Computed values of the minimum direct gaps are given for 14 crystals that contain gallium. We used B3LYP within VASP. The crystal structures were relaxed beforehand with PBE. The calculations do not produce the mean atomic mass. We obtain it from the formula of each crystal.

| crystal | minimum direct gap (eV) | mean atomic mass (u) |
|---|---|---|
| AlGaN2O8 (C2) | 6.5 | 21.06 |
| Al2GaN3 (Cm) | 5.0 | 27.62 |
| Al2GaN3 (Cmc2_1) | 5.1 | 27.62 |
| ScAl2GaN4 (P3m1) | 4.5 | 28.08 |
| YAl2GaN4 (P3m1) | 3.7 | 33.58 |
| Sc2GaN3 (P-3m1) | 3.6 | 33.61 |
| YGaO3 (R32) | 5.2 | 41.33 |
| GaN (P6_3/mmc) | 2.8 | 41.87 |
| GaInN2 (P-4m2) | 1.7 | 53.14 |
| GaCo4AuS8 (F-43m) | 2.0 | 54.21 |
| GaAl3As4 (Pm) | 2.2 | 56.29 |
| Ga3SbAsP (Imm2) | 1.1 | 72.80 |
| Al2GaSb2As (P3m1) | 1.4 | 73.69 |
| GaSb (wurtzite) | 0.3 | 95.74 |

Crystals with a higher mean atomic mass tend to have a smaller minimum direct gap. The trend is not strict. The trend does not hold for YGaO3 and ScAl2GaN4. YGaO3 has a mean atomic mass of 41.33 u, which is higher than the 28.08 u of ScAl2GaN4. Its minimum direct gap of 5.2 eV is still larger than the 4.5 eV of ScAl2GaN4. GaAl3As4 and GaInN2 form one more exception. The higher mean atomic mass belongs to GaAl3As4 (56.29 u, compared with 53.14 u for GaInN2). The minimum direct gap of GaAl3As4, at 2.2 eV, is larger than the 1.7 eV found for GaInN2. The minimum direct gap reaches its maximum of 6.5 eV for AlGaN2O8. Its minimum, 0.3 eV, belongs to GaSb.